What follows are the calculated bulk modulus, volume per atom and shear modulus of 12 crystals of space group P4/mmm. The method was PET-MAD-S 1.6, and the program was UPET 0.3.1.

<table>
<tr><th>crystal</th><th>bulk modulus (GPa)</th><th>volume per atom (Å³)</th><th>shear modulus (GPa)</th></tr>
<tr><td>NbIrRu2</td><td>253.14</td><td>14.6</td><td>129</td></tr>
<tr><td>ReMoO6</td><td>228.68</td><td>13.4</td><td>119</td></tr>
<tr><td>Pt5Rh</td><td>221.14</td><td>15.1</td><td>48</td></tr>
<tr><td>ZnPt</td><td>179.01</td><td>14.2</td><td>65</td></tr>
<tr><td>InPt6Bi</td><td>177.26</td><td>16.9</td><td>58</td></tr>
<tr><td>Lu2SeS</td><td>94.88</td><td>20.8</td><td>43</td></tr>
<tr><td>CuSnPF</td><td>72.62</td><td>17.4</td><td>35</td></tr>
<tr><td>CaAg2IN</td><td>62.17</td><td>20.4</td><td>25</td></tr>
<tr><td>SnPbTeS</td><td>46.24</td><td>29.9</td><td>23</td></tr>
<tr><td>LiAgCl2</td><td>42.37</td><td>20.0</td><td>13</td></tr>
<tr><td>GeSnTe2</td><td>40.63</td><td>29.7</td><td>25</td></tr>
<tr><td>RbN3</td><td>19.90</td><td>19.6</td><td>7</td></tr>
</table>

SnPbTeS has the largest volume per atom in the table. The smallest belongs to ReMoO6. The bulk modulus and the volume per atom mostly pull in opposite directions. A higher bulk modulus usually comes with a smaller volume per atom. The tendency does not hold for Lu2SeS and RbN3. Of the two, Lu2SeS has the higher bulk modulus, at 94.88 GPa compared with 19.90 GPa. But its volume per atom of 20.8 Å³ is larger than the 19.6 Å³ of RbN3. The 3 crystals that contain tin have a mean volume per atom of 25.7 Å³. The others average 17.2 Å³.